Calculated surface energy, band gap and mean nearest-neighbour distance for a set of films that contain indium

For 13 films that contain indium, the surface energy, band gap and mean nearest-neighbour distance given here were obtained from calculations with r2SCAN, performed in VASP.

| crystal | crystal structure | film | surface energy (J/m²) | band gap (eV) | mean nearest-neighbour distance (Å) |
|---|---|---|---|---|---|
| YScInN3(100) | C2/m | 14.7 Å | 2.466 | 0.87 | 2.213 |
| GaInN2(11-20) | R-3m | 6.3 Å | 1.520 | 0.00 | 2.009 |
| Al2GaIn2P5(11-20) | R3m | 6.0 Å | 0.882 | 0.89 | 2.372 |
| GaIn2AsP2(010) | Imm2 | 12.3 Å | 0.748 | 1.27 | 2.442 |
| AlIn2P2N(11-20) | P3m1 | 7.7 Å | 0.737 | 1.19 | 2.228 |
| Al2InP3(11-20) | P3m1 | 4.0 Å | 0.709 | 2.52 | 2.321 |
| AlIn2SbP2(010) | Imm2 | 8.6 Å | 0.667 | 0.85 | 2.518 |
| InAg2Au(11-20) | P3m1 | 9.0 Å | 0.618 | 0.00 | 2.797 |
| Ga2In3As5(11-20) | R3m | 8.4 Å | 0.556 | 1.30 | 2.514 |
| In5Sb2As3(100) | I-4m2 | 6.7 Å | 0.538 | 0.40 | 2.702 |
| NaInSe2(11-20) | R-3m | 6.0 Å | 0.505 | 1.40 | 2.692 |
| InAlSb2(11-20) | R3m | 4.5 Å | 0.436 | 1.52 | 2.673 |
| LiIn(110) | CsCl type | 18.9 Å | 0.419 | 0.00 | 2.962 |

- The values of the mean nearest-neighbour distance span the interval between 2.009 Å, found for GaInN2(11-20), and 2.962 Å, found for LiIn(110).
- In general, the surface energy tends to be lower where the mean nearest-neighbour distance is larger.
- One deviation concerns InAg2Au(11-20) and InAlSb2(11-20). The mean nearest-neighbour distance is larger for InAg2Au(11-20), at 2.797 Å against 2.673 Å, but the surface energy of InAg2Au(11-20), 0.618 J/m², is higher than that of InAlSb2(11-20), 0.436 J/m².